**Table of change in volume per atom and distance to the site's neighbours for point defects in crystals that contain indium**

This table covers 10 point defects in crystals that contain indium. It gives their change in volume per atom and distance to the site's neighbours, calculated with PBEsol. The program was the unnamed code.

\begin{tabular}{lrrrr}
\hline
crystal & crystal structure & defect & change in volume (\%) & mean distance to neighbours (Å) \\
\hline
InCu7O4 & C2/m & F-doped, cell of 24 atoms & -1.8 & 2.066 \\
Ba10Al10InBi & Pmm2 & 5\% Y & -1.0 & 3.876 \\
In2SnTe & I-42d & P-doped, cell of 32 atoms & -1.6 & 2.613 \\
CsRbIn2Te4 & C2 & P-doped, cell of 32 atoms & -1.8 & 2.538 \\
In4Ag3 & Amm2 & 12.5\% Cd & -0.7 & 3.043 \\
InCuTe2 & I-42d & 12.5\% Bi & 0.7 & 2.730 \\
InCuO2 & R-3m & Ga-doped, cell of 28 atoms & -3.1 & 2.019 \\
Ga3InCu4O8 & P2/m & 25\% Pd & 0.8 & 1.981 \\
ScGaInN3 & P3m1 & 8.33\% O & 0.7 & 2.257 \\
InSn & CsCl type & Al-doped, cell of 32 atoms & -0.7 & 3.031 \\
\hline
\end{tabular}

No consistent relation between the distance to the site's neighbours and the change in volume per atom appears in this set. Split the table. The 3 crystals that contain oxygen average 2.022 Å in distance to the site's neighbours. The others average 2.870 Å. The distance to the site's neighbours is almost equal for Ga-doped InCuO2 (2.019 Å) and Ga3InCu4O8 with 25% Pd (1.981 Å). The change in volume per atom is not: -3.1 % against 0.8 %.